# Calculated formation energy and volume per atom across crystals of space group I-4m2 that contain lead

Calculations with PBEsol in VASP 6.6.1 supply the formation energy and volume per atom of the 9 crystals of space group I-4m2 that contain lead gathered in the following table. Mean atomic masses are taken from the formula rather than from the calculations.

| crystal | formation energy (eV/atom) | mean atomic mass (u) | volume per atom (Å³) |
|---|---|---|---|
| Hf2SiPbO8 | -2.628 | 60 | 12.2 |
| SiSn2PbO8 | -1.573 | 50 | 12.2 |
| K2PdPbO4 | -0.914 | 57 | 14.8 |
| CdPb4Se5 | -0.316 | 134 | 36.5 |
| ZnPb4Se5 | -0.309 | 129 | 34.6 |
| Pb5SeS4 | -0.287 | 124 | 35.8 |
| PbSb2Te4 | -0.069 | 137 | 33.6 |
| Si4Ge5Pb | 0.115 | 68 | 22.9 |
| Si9Pb | 0.135 | 46 | 21.6 |

As a rule, the volume per atom tends to be larger where the mean atomic mass is higher. An exception appears with Hf2SiPbO8 and Si9Pb. Although Hf2SiPbO8 has the higher mean atomic mass (60 u against 46 u), its volume per atom of 12.2 Å³ is smaller than the 21.6 Å³ of Si9Pb. The 3 crystals that contain oxygen have a mean volume per atom of 13.1 Å³, the others one of 30.8 Å³.